For 18 crystals of four elements, the table gives the minimum direct gap, density and mean nearest-neighbour distance as obtained from PBEsol calculations carried out with VASP. Unlike the other columns, the mean atomic mass needs no calculation. It is fixed by the formula alone.

| crystal | minimum direct gap (eV) | mean atomic mass (u) | density (g/cm³) | mean nearest-neighbour distance (Å) |
|---|---|---|---|---|
| Y2Sc2InN5 (I4mm) | 0.2 | 45 | 5.87 | 2.27 |
| Cs4NiPtH4 (P4/mmm) | 0.4 | 79 | 5.38 | 2.19 |
| GePb4Te4Se (R3m) | 0.5 | 149 | 8.03 | 3.08 |
| Zn3CdSn2O8 (Imm2) | 0.7 | 48 | 6.52 | 2.06 |
| BaSc2SnO6 (R32) | 1.3 | 44 | 5.53 | 2.05 |
| Mg4TeSe2S (P3m1) | 1.4 | 52 | 3.21 | 2.56 |
| Y2BeAs2Te (P-6m2) | 1.4 | 77 | 4.48 | 2.50 |
| YScIn2N4 (C2/m) | 2.0 | 52 | 6.88 | 2.29 |
| Na2CdSnS4 (I-42m) | 2.1 | 51 | 3.87 | 2.60 |
| LiLaSn2O6 (I-42m) | 2.2 | 48 | 6.30 | 2.13 |
| ScAl4BN6 (P3m1) | 2.3 | 21 | 3.31 | 1.82 |
| Mg4ZrSiO8 (C2/m) | 3.2 | 25 | 3.80 | 1.90 |
| ScAl2Ga5O12 (R3) | 3.5 | 32 | 5.49 | 1.92 |
| YInSi2O7 (C2) | 3.6 | 34 | 4.50 | 1.74 |
| YScTi2O7 (C2) | 3.8 | 31 | 3.76 | 1.89 |
| Cs2KScCl6 (Fm-3m) | 4.1 | 56 | 2.95 | 2.79 |
| ZrTiSi2O8 (Pm) | 4.3 | 27 | 2.37 | 1.69 |
| Sr2CN2Cl2 (C2/m) | 4.7 | 41 | 3.29 | 2.12 |

As a rule, though not always, a crystal with a larger mean nearest-neighbour distance also has a higher mean atomic mass. Na2CdSnS4 and Cs4NiPtH4 show that the rule can fail. The mean nearest-neighbour distance is larger for Na2CdSnS4 (2.60 Å) than for Cs4NiPtH4 (2.19 Å), whereas the mean atomic mass is lower for Na2CdSnS4 (51 u) than for Cs4NiPtH4 (79 u). Of the crystals listed, GePb4Te4Se has the largest mean nearest-neighbour distance, 3.08 Å, and ZrTiSi2O8 the smallest, 1.69 Å.